### Computed density of states near the Fermi level, change in volume per atom and distance to the site's neighbours for point defects in crystals that contain tantalum

All entries in the table come from PBEsol calculations in GPAW and give the density of states near the Fermi level, change in volume per atom and distance to the site's neighbours of 6 point defects in crystals that contain tantalum.

| crystal | crystal structure | defect | DOS within 0.4 eV of the Fermi level (states/eV per atom) | change in volume (%) | mean distance to neighbours (Å) |
|---|---|---|---|---|---|
| Ti2Ta3C5 | C2/m | 11.1% Nb | 0.30 | -0.012 | 2.2113 |
| TaN | WC type | 25% Hf, −2.4% biaxial strain in the (0001) plane | 0.32 | 0.507 | 2.2172 |
| TaNbC | P3m1 | 8.33% Sc | 0.42 | 0.401 | 2.2571 |
| ZrTaC2 | R-3m | Hf-doped, cell of 28 atoms | 0.27 | 0.845 | 2.2774 |
| HfTaNbC3 | P3m1 | Zr-doped, cell of 24 atoms | 0.28 | 1.114 | 2.2781 |
| TaWMoP3 | Cm | 16.7% C | 0.38 | -4.485 | 2.3426 |

Values of density of states near the Fermi level range from 0.27 states/eV per atom for Hf-doped ZrTaC2 to 0.42 states/eV per atom for TaNbC with 8.33% Sc. Across the table, a higher density of states near the Fermi level generally occurs with a smaller change in volume per atom. Compared with Ti2Ta3C5 with 11.1% Nb, TaN with 25% Hf has a higher density of states near the Fermi level (0.32 states/eV per atom versus 0.30 states/eV per atom) and yet a larger change in volume per atom (0.507 % versus -0.012 %).